For this exercise, 12 crystals that contain oxygen were calculated with WC in SIESTA, and the table gives their minimum direct gap and effective hole mass. These calculations start from structures that had already been relaxed with PBEsol. No calculation is needed for the mean atomic mass, which is determined by the formula alone.

\begin{tabular}{lrrrr}
\hline
crystal & structure & minimum direct gap (eV) & hole mass (mₑ) & mean atomic mass (u) \\
\hline
Li16Ta2As8O & R-3 & 1.8 & 0.92 & 40.31 \\
BaSrZr2O6 & Amm2 & 3.5 & 1.28 & 50.34 \\
SrSn2PbO6 & I-42m & 1.8 & 1.36 & 62.82 \\
NbBiO4 & Pnna & 2.9 & 2.17 & 60.98 \\
Y2ScAlO6 & P-6m2 & 3.1 & 1.40 & 34.57 \\
ZrSiO4 & I4\_1/amd & 4.8 & 2.27 & 30.55 \\
MgZn4O5 & I-4m2 & 1.2 & 0.63 & 36.58 \\
YAlO3 & Imma & 4.4 & 0.97 & 32.78 \\
TaCoSn2O6 & Fm-3m & 0.7 & 1.11 & 57.33 \\
Ba2ScNbO6 & Amm2 & 1.5 & 1.63 & 50.85 \\
Sr3Hf2SnO9 & P-3m1 & 4.5 & 1.18 & 58.84 \\
AlBiO3 & R3m & 1.1 & 2.16 & 56.79 \\
\hline
\end{tabular}

Comparing the minimum direct gap and the effective hole mass column, we find no clear trend between them. In this set, no crystal has an effective hole mass above that of ZrSiO4 (2.27 mₑ), and none has one below that of MgZn4O5 (0.63 mₑ).